### Calculated outward shift of the neighbours, maximum shift of a host atom and defect formation energy, titanium vacancies

Calculations with PET-OMAD-S in UPET gave the outward shift of the neighbours, maximum shift of a host atom and defect formation energy of 10 titanium vacancies, which are listed in the table.

| crystal | crystal structure | defect | mean outward shift of neighbours (Å) | max. shift of a host atom (Å) | defect formation energy (eV) |
|---|---|---|---|---|---|
| ZrTi2Pb3O9 | Cmm2 | Ti vacancy, cell of 29 atoms | 0.30 | 1.11 | 11.8 |
| HfTiB4 | P6/mmm | Ti vacancy, cell of 23 atoms | −0.01 | 0.02 | 5.3 |
| Ti2GeC | P6_3/mmc | Ti vacancy, cell of 31 atoms | 0.07 | 0.07 | 5.1 |
| LiTi2S4 | spinel | Ti vacancy, cell of 27 atoms | 0.06 | 0.18 | 4.4 |
| TiN | I4/mmm | Ti vacancy, +0.75% biaxial strain in the (001) plane, cell of 53 atoms | 0.05 | 0.08 | 3.5 |
| Ti2Cd | I4/mmm | Ti vacancy, cell of 26 atoms | −0.02 | 0.07 | 2.5 |
| Ti2Ag | I4/mmm | Ti vacancy, cell of 26 atoms | −0.02 | 0.07 | 2.3 |
| HfTiGa4 | I-4m2 | Ti vacancy, cell of 23 atoms | −0.05 | 0.11 | 2.0 |
| Ti3Au | Pm-3n | Ti vacancy, cell of 31 atoms | −0.01 | 0.15 | 1.7 |
| ZrTi2 | P6/mmm | Ti vacancy, cell of 35 atoms | −0.04 | 0.08 | 1.6 |

The largest outward shift of the neighbours in the table belonged to the Ti vacancy in ZrTi2Pb3O9 (0.30 Å), the smallest to the Ti vacancy in HfTiGa4 (−0.05 Å). In most pairs of crystals, the one with the higher defect formation energy also had the larger outward shift of the neighbours. An example that did not follow was the Ti vacancy in HfTiB4 against the Ti vacancy in LiTi2S4. The defect formation energy was 5.3 eV for the Ti vacancy in HfTiB4 and 4.4 eV for the Ti vacancy in LiTi2S4, yet the outward shift of the neighbours of the Ti vacancy in HfTiB4 (−0.01 Å) was smaller than that of the Ti vacancy in LiTi2S4 (0.06 Å). The Ti vacancy in Ti2Cd compared with the Ti vacancy in Ti3Au is an exception too. Although the defect formation energy of the Ti vacancy in Ti2Cd is higher (2.5 eV against 1.7 eV), its outward shift of the neighbours is smaller: −0.02 Å against −0.01 Å.

Defect energies were computed for neutral defects, with atoms exchanged with the pure elements.